The band gap, density and volume per atom given here for 12 crystals of four elements were obtained by calculation, with r2SCAN+D4 as the method and VASP as the code. While the other values are calculated, the mean atomic mass is simply obtained from the chemical formula.

| crystal | structure | band gap (eV) | density (g/cm³) | volume per atom (Å³) | mean atomic mass (u) |
|---|---|---|---|---|---|
| CdHg3Te3S | Pmm2 | 0.00 | 7.2 | 32.53 | 141 |
| BiSbTe2S | R3m | 1.02 | 6.7 | 30.73 | 124 |
| Sb4Te2Se3S | Pm | 0.56 | 5.9 | 28.59 | 101 |
| Sb2TeSeS | Pm | 0.63 | 5.7 | 28.10 | 96 |
| Hg3Bi2S2Cl8 | C2/m | 3.37 | 5.7 | 26.73 | 91 |
| Zn3CdTe2Se2 | Pm | 1.13 | 5.6 | 26.68 | 90 |
| Mg3CdTe3S | Pmm2 | 2.00 | 4.1 | 30.51 | 75 |
| Cd3Bi2S2Cl8 | C2/m | 3.04 | 4.7 | 26.08 | 74 |
| Mg2Cd2TeS3 | Pmmm | 0.00 | 4.9 | 21.05 | 62 |
| GaInAg2O4 | P2/m | 0.79 | 7.3 | 13.24 | 58 |
| AlGa4As3N2 | R3m | 0.00 | 5.3 | 17.51 | 56 |
| BaAlCuH6 | F-43m | 0.00 | 3.7 | 11.54 | 26 |

As a broad tendency, the crystals with a larger volume per atom are also the ones with a higher mean atomic mass, though not in every case. One exception is Mg3CdTe3S compared with Sb2TeSeS. Although the volume per atom of Mg3CdTe3S is larger, at 30.51 Å³ against 28.10 Å³, its mean atomic mass of 75 u is lower than the 96 u of Sb2TeSeS. The largest volume per atom in this set belongs to CdHg3Te3S (32.53 Å³), and the smallest volume per atom belongs to BaAlCuH6 (11.54 Å³). The comparison of BiSbTe2S with Mg3CdTe3S shows that nearly equal volume per atom (30.73 Å³ against 30.51 Å³) can come with a clearly different mean atomic mass (124 u against 75 u). Averaged over the 8 crystals that contain sulfur, the volume per atom is 28.04 Å³. For the rest of the table the mean is 17.24 Å³.